## Change in volume per atom, distance to the site's neighbours, density of states near the Fermi level and substitution energy: calculated values for niobium-doped crystals

This table gives calculated values of the change in volume per atom, distance to the site's neighbours, density of states near the Fermi level and substitution energy for 11 niobium-doped crystals, obtained with PBEsol in the unnamed plane-wave code.

```
crystal,crystal structure,defect,change in volume (%),mean distance to neighbours (Å),DOS within 0.4 eV of the Fermi level (states/eV per atom),substitution energy (eV)
Hf4TiC5,R-3m,"Nb-doped, cell of 30 atoms",-0.770,2.25,0.2,0.450
TaPd3,I4/mmm,"Nb-doped, cell of 36 atoms",0.028,2.77,0.4,0.209
SrCaZr2Al8,R3m,"Nb-doped, cell of 48 atoms",-0.676,3.15,0.5,1.024
TiPd3,P6_3/mmc,"Nb-doped, cell of 48 atoms",0.337,2.74,0.5,1.012
Zr2AlRh4Pb,R-3m,"Nb-doped, cell of 32 atoms",-0.367,2.65,0.6,1.150
TiCr2,cubic Laves,"Nb-doped, cell of 24 atoms",0.539,2.86,0.7,0.049
TiAl,C2/m,"Nb-doped, cell of 36 atoms",0.255,2.84,0.7,0.368
TiIr3,Cu3Au type,"Nb-doped, cell of 32 atoms",0.499,2.73,0.7,0.335
Co3W,P6_3/mmc,"Nb-doped, cell of 24 atoms",0.524,2.54,0.8,-0.411
Ir,fcc,"Nb-doped, cell of 36 atoms",0.500,2.72,0.9,-2.040
V3Pt,Pm-3n,"Nb-doped, cell of 32 atoms",1.167,2.81,1.2,0.293
```

No crystal in the table exceeds the substitution energy of Nb-doped Zr2AlRh4Pb, which is 1.150 eV, and none falls below that of Nb-doped Ir, which is −2.040 eV. Sorted by change in volume per atom, the crystals fall roughly into the reverse order by substitution energy. A larger change in volume per atom usually comes with a lower substitution energy.

Nb-doped V3Pt and Nb-doped Ir run against this tendency. Although the change in volume per atom of Nb-doped V3Pt is larger, 1.167 % as against 0.500 %, its substitution energy (0.293 eV) is higher than that of Nb-doped Ir (−2.040 eV). Compare Nb-doped TiIr3 and Nb-doped Ir. Their changes in volume per atom, 0.499 % and 0.500 %, are close, while their substitution energies, 0.335 eV and −2.040 eV, differ markedly. All defects considered are neutral. Their energies are given for atoms exchanged with the pure elements.